This table holds calculated values for 12 crystals of three elements. It gives their density and formation energy. LDA in VASP 6.6.1 was used. Mean atomic mass is fixed by the formula. It is not an output of the calculations.

| crystal | structure | density (g/cm³) | formation energy (eV/atom) | mean atomic mass (u) |
|---|---|---|---|---|
| Ta2HgMo | Heusler | 15.9 | 0.2693 | 165 |
| HfNiGe | P6_3mc | 11.5 | -0.8236 | 103 |
| Cu5Pd4Sn3 | P3m1 | 10.6 | -0.2520 | 92 |
| AgBiO2 | P4mm | 10.1 | -0.8202 | 87 |
| SnPbBi2 | P-6m2 | 8.2 | 0.1643 | 186 |
| InAuS | Cmme | 7.2 | -0.0091 | 115 |
| HfTiO4 | P2/c | 6.5 | -3.6739 | 48 |
| GaTlS2 | P-6m2 | 6.0 | -0.4168 | 85 |
| Zr3HfO8 | C222 | 5.8 | -3.8444 | 48 |
| SiGeO4 | I-4m2 | 4.8 | -2.4929 | 27 |
| Li2ICl | R-3m | 3.7 | -1.7144 | 44 |
| GaAlP2 | P3m1 | 3.3 | -0.5013 | 40 |

Crystals with a higher mean atomic mass mostly have a higher formation energy. Compare HfNiGe and GaTlS2. HfNiGe has a higher mean atomic mass, 103 u against 85 u. Yet its formation energy is lower, -0.8236 eV/atom against -0.4168 eV/atom. The 4 crystals that contain oxygen have a mean formation energy of -2.7079 eV/atom. The others have a mean of -0.4104 eV/atom.